# Calculated transverse speeds of sound of crystals that contain germanium

For 11 crystals that contain germanium, the transverse speeds of sound were calculated with PET-OMat-S in UPET. The results follow. The column of mean atomic mass derives from composition alone.

```
crystal      structure  mean atomic mass (u)  transverse speed of sound (km/s)
Mg3HgGe2Se8         C2                 75.04                              1.82
Ni2SiGe           P2_1                 54.53                              2.11
FePtSiGe          P2_1                 87.91                              2.17
PdIr3Si3Ge          Pm                105.00                              2.57
LaMnCoGe2        I-4m2                 79.61                              2.61
CoMoGe2           P2_1                 75.04                              2.80
Ti3WSi2Ge2          Pm                 66.11                              2.84
NbNiGe          P6_3mc                 74.74                              3.04
Ni3RuSi3Ge          Pm                 54.25                              3.46
Si3GeO8             C2                 23.74                              3.65
Mg2SiGeN4           Pc                 25.67                              5.01
```

A higher transverse speed of sound generally goes with a lower mean atomic mass. The trend does not hold for CoMoGe2 against Ni2SiGe. Although CoMoGe2 has a higher transverse speed of sound, 2.80 km/s compared with 2.11 km/s, its mean atomic mass of 75.04 u is higher than the 54.53 u of Ni2SiGe. PdIr3Si3Ge and Mg3HgGe2Se8 form a further exception. Although PdIr3Si3Ge has a higher transverse speed of sound (2.57 km/s, compared with 1.82 km/s for Mg3HgGe2Se8), its mean atomic mass is higher: 105.00 u, compared with 75.04 u. Mg2SiGeN4 shows the highest transverse speed of sound of the set, 5.01 km/s, and Mg3HgGe2Se8 the lowest, 1.82 km/s.